Crystals of space group Pmmm: degree of spin polarisation near the Fermi level, Fermi velocity and maximum atomic spin moment

The degree of spin polarisation near the Fermi level, Fermi velocity and maximum atomic spin moment of 7 crystals of space group Pmmm are given in the table. All of them were obtained from calculations with LDA in Quantum ESPRESSO. The crystal structures themselves had been relaxed beforehand with a different method, PBEsol.

```
crystal   degree of spin polarisation (%)  mean Fermi velocity (×10⁵ m/s)  max. spin moment of an atom (μB)
FeNiPdPt                             54.9                            3.01                             3.120
AlFePtRh                             72.9                            2.53                             2.976
FeCoPdPt                             51.2                            3.62                             2.974
AlFePdRh                             62.9                            2.65                             2.915
FeCoNiPt                             39.2                            3.50                             2.821
MnFeNi2                              33.5                            2.12                             2.283
MnFeCoNi                             37.5                            2.36                             1.583
```

The degree of spin polarisation near the Fermi level is highest for AlFePtRh (72.9 %) and lowest for MnFeNi2 (33.5 %). The maximum atomic spin moment and the degree of spin polarisation near the Fermi level mostly move together in this table, with a larger maximum atomic spin moment usually meaning a higher degree of spin polarisation near the Fermi level. An example that does not fit is FeNiPdPt, whose maximum atomic spin moment of 3.120 μB is larger than the 2.976 μB of AlFePtRh, while its degree of spin polarisation near the Fermi level, at 54.9 %, is lower than the 72.9 % of AlFePtRh. The maximum atomic spin moment is almost identical for AlFePtRh and FeCoPdPt, at 2.976 μB and 2.974 μB. Their degree of spin polarisation near the Fermi level is not: 72.9 % for AlFePtRh and 51.2 % for FeCoPdPt. Averaged over the 4 crystals that contain nickel, the degree of spin polarisation near the Fermi level is 41.3 %. For the remaining crystals the mean is 62.3 %.

Calculations of this sort don't establish that each crystal can be made, and some of them exist only on paper.